Listed are 13 crystals that contain scandium and their densities of states near the Fermi level. The calculations used LDA and were carried out in VASP 6.6.1. The crystal structures were relaxed beforehand with r2SCAN. Unlike the other columns, the mean atomic mass needs no calculation. The formula fixes it.

| crystal | DOS within 0.2 eV of the Fermi level (states/eV per atom) | mean atomic mass (u) |
|---|---|---|
| ScBP2 (P-3m1) | 0.27 | 29 |
| SrScSi4 (I-4m2) | 0.38 | 41 |
| ScZrGa2Ge2 (Amm2) | 0.40 | 70 |
| Sc2Ga4FeGe2 (I4/mmm) | 0.40 | 63 |
| Sc3AuRu2 (P4/mmm) | 0.42 | 89 |
| Sc2Al4FeGe2 (I4/mmm) | 0.43 | 44 |
| Sc2Zn4FeGe2 (I4/mmm) | 0.53 | 61 |
| KScNb2O6 (I-42m) | 0.60 | 37 |
| LiSc2Pt (Heusler) | 0.74 | 73 |
| YScSb (P4/nmm) | 0.90 | 85 |
| Sc2Sb (P4/nmm) | 0.92 | 71 |
| MgSc (CsCl type) | 1.31 | 35 |
| Sc3Al (P6_3/mmc) | 1.60 | 40 |

Among these crystals, Sc3Al has the highest density of states near the Fermi level (1.60 states/eV per atom) and ScBP2 the lowest density of states near the Fermi level (0.27 states/eV per atom). The mean atomic mass and the density of states near the Fermi level show no clear relation in this table. Splitting the table helps here. The 4 crystals that contain germanium have a mean density of states near the Fermi level of 0.44 states/eV per atom, the others one of 0.79 states/eV per atom.